# Crystals of space group Immm that contain nickel: calculated density of states near the Fermi level and lattice parameter a

For 10 crystals of space group Immm that contain nickel, the density of states near the Fermi level and lattice parameter a were calculated with PBE, using the unnamed code. The results are given in the following table. Unlike the other columns, the mean atomic mass was derived from the formula of each crystal rather than calculated.

```
crystal   DOS within 0.2 eV of the Fermi level (states/eV per atom)  mean atomic mass (u)   a (Å)
Ni5Pd2                                                         1.63                  72.3  2.6334
NiIr2Si6                                                       0.25                  68.0  3.9739
Fe2Ni5                                                         1.03                  57.9  2.5031
Mn2Ni5                                                         1.03                  57.6  2.6347
Mn2Ni3                                                         1.02                  57.2  2.7124
NiRu2Si6                                                       0.36                  47.7  3.8507
Ni2RuSi6                                                       0.24                  43.0  3.8462
Co2NiSi6                                                       0.24                  38.3  3.7939
CoNi2Si6                                                       0.16                  38.3  3.8169
Ti2NiSi6                                                       0.59                  35.9  3.4969
```

The density of states near the Fermi level and the lattice parameter a tended to move in opposite directions: where the density of states near the Fermi level was higher, the lattice parameter a was usually smaller. This did not hold for NiIr2Si6 and CoNi2Si6. The density of states near the Fermi level of NiIr2Si6, 0.25 states/eV per atom, exceeded that of CoNi2Si6, 0.16 states/eV per atom, but the lattice parameter a of NiIr2Si6 was larger, at 3.9739 Å against 3.8169 Å. Separating the 6 crystals that contain silicon from the others gave a mean lattice parameter a of 3.7964 Å for the former and 2.6209 Å for the latter.